For 7 crystals that contain platinum, the Fermi velocity, degree of spin polarisation near the Fermi level and maximum atomic spin moment were calculated at the r2SCAN level in GPAW 26.7.0. The results are tabulated below. The structures were not relaxed in these runs. They had been relaxed earlier with PBEsol. Unlike the other columns, the mean atomic mass came directly from the composition.

```
crystal   structure  mean Fermi velocity (×10⁵ m/s)  degree of spin polarisation (%)  max. spin moment of an atom (μB)  mean atomic mass (u)
Ni3Pt    Cu3Au type                             3.1                            75.33                              0.90                 92.79
MnPt      CsCl type                             7.6                            32.68                              3.98                125.01
FeCo2Pt      P4/mmm                             4.3                            63.26                              3.06                 92.20
MnGaPt2     Heusler                             7.7                            15.65                              3.89                128.71
FeCoPt2     Heusler                             4.5                            63.21                              3.24                126.23
Ni2Pt        I4/mmm                             3.4                            70.72                              0.88                104.16
FePt3    Cu3Au type                             4.4                            23.44                              3.44                160.27
```

The upper end of the degree of spin polarisation near the Fermi level range was 75.33 %, for Ni3Pt. The lower end was 15.65 %, for MnGaPt2. Crystals with a higher degree of spin polarisation near the Fermi level generally had a lower Fermi velocity. Against the tendency, MnPt shows a higher degree of spin polarisation near the Fermi level than FePt3 (32.68 % vs. 23.44 %), while its Fermi velocity is higher (7.6 ×10⁵ m/s vs. 4.4 ×10⁵ m/s).